This table gives 14 point defects in crystals that contain oxygen and their distance to the site's neighbours, change in volume per atom and maximum atomic spin moment. All values come from PBEsol calculations run in Quantum ESPRESSO.

| crystal | crystal structure | defect | mean distance to neighbours (Å) | change in volume (%) | max. spin moment of an atom (μB) |
|---|---|---|---|---|---|
| HfSiO4 | F-43m | Al-doped, cell of 24 atoms | 1.748 | 2.733 | 0.118 |
| RbCuO | I4/mmm | 8.33% N | 1.783 | 0.853 | 0.319 |
| LiInO | P4/mmm | 25% Co | 1.897 | 1.444 | 0.925 |
| Al2CuO4 | spinel | Co-doped, cell of 28 atoms | 1.906 | 0.087 | 2.591 |
| ZnO | zinc blende | 3.7% N | 1.923 | -0.042 | 0.270 |
| SrTiO3 | P4/mmm | 5.56% N, +1% biaxial strain in the (001) plane | 1.945 | 0.589 | 0.471 |
| BaSnO3 | cubic perovskite | 25% Fe | 1.977 | -3.320 | 3.091 |
| MgZnO2 | P3m1 | Cu-doped, cell of 36 atoms | 1.985 | -0.160 | 0.587 |
| BaTiO3 | R3m | 16.7% N | 2.039 | 1.073 | 0.611 |
| NaNO3 | R-3c | 8.33% F | 2.075 | 2.923 | 0.192 |
| HfO2 | P4_2/nmc | 6.25% F, −3% biaxial strain in the (001) plane | 2.097 | -0.062 | 0.065 |
| SnO2 | P4_2/mnm | N-doped, cell of 24 atoms | 2.109 | 1.075 | 0.679 |
| ZnSnO3 | R3c | Au-doped, cell of 40 atoms | 2.184 | 1.723 | 0.446 |
| LaYO3 | P3m1 | Cd-doped, cell of 30 atoms | 2.259 | 0.483 | 0.099 |

BaSnO3 with 25% Fe has the largest maximum atomic spin moment in the table (3.091 μB). The smallest belongs to HfO2 with 6.25% F (0.065 μB). The distance to the site's neighbours does not follow the maximum atomic spin moment in any clear way here.